The table below lists the work function and density of states near the Fermi level of 6 films that contain yttrium, calculated with LDA in SIESTA. Structural relaxation preceded these calculations and was performed with r2SCAN.

| crystal | crystal structure | film | work function (eV) | DOS within 0.2 eV of the Fermi level (states/eV per atom) |
|---|---|---|---|---|
| Y4InAgHg2(11-20) | R-3m | 7.8 Å | 3.18 | 1.11 |
| YRh2Si2(100) | I4/mmm | 6.0 Å | 4.18 | 0.64 |
| YGa3(111) | Cu3Au type | 7.3 Å | 3.93 | 0.62 |
| YNbN2(11-20) | P6_3/mmc | 6.3 Å | 2.57 | 0.54 |
| YZrN2(11-20) | R-3m | 13.2 Å | 2.14 | 0.28 |
| Y4HfN5(110) | I4/m | 10.7 Å | 1.32 | 0.16 |

Of all entries, Y4InAgHg2(11-20) shows the highest density of states near the Fermi level and Y4HfN5(110) the lowest, with values of 1.11 states/eV per atom and 0.16 states/eV per atom. A crystal with a higher density of states near the Fermi level usually also has a larger work function, with some exceptions. Y4InAgHg2(11-20) and YRh2Si2(100) run against this tendency. Y4InAgHg2(11-20) has the higher density of states near the Fermi level of the two (1.11 states/eV per atom and 0.64 states/eV per atom), while its work function is smaller (3.18 eV and 4.18 eV). Averaged over the 3 crystals that contain nitrogen, the density of states near the Fermi level is 0.33 states/eV per atom. For the remaining crystals the mean is 0.79 states/eV per atom.